**Computed formation energy and density in crystals of space group C2/m that contain selenium**

The following table gives the formation energy and density of 13 crystals of space group C2/m that contain selenium. Every value in it was calculated with PBEsol in GPAW.

| crystal | formation energy (eV/atom) | density (g/cm³) |
|---|---|---|
| Ge4SnSe4S | −0.2795 | 5.74 |
| Pb3TeSe2 | −0.4661 | 8.40 |
| Pb4Te2SeS | −0.4411 | 8.30 |
| Sn4Te2SeS | −0.3548 | 6.30 |
| Sn7Se5S2 | −0.4430 | 6.01 |
| Ge4Te2SeS | −0.1656 | 5.99 |
| Sn2TeSe | −0.3524 | 6.49 |
| AlGaSe3 | −0.6454 | 5.00 |
| Sn8TeSe7 | −0.4149 | 6.32 |
| AlInSe3 | −0.6039 | 5.25 |
| NaTlSb2Se4 | −0.4803 | 6.18 |
| Sn5Se3S2 | −0.4473 | 5.92 |
| Ge5Se3S2 | −0.2638 | 5.40 |

If there is a connection between density and formation energy in these crystals, the table does not show it clearly. I find a rise in density at each step of Ge4Te2SeS 5.99 g/cm³, Sn4Te2SeS 6.30 g/cm³, Pb4Te2SeS 8.30 g/cm³, where one element is replaced by the one below it in the group.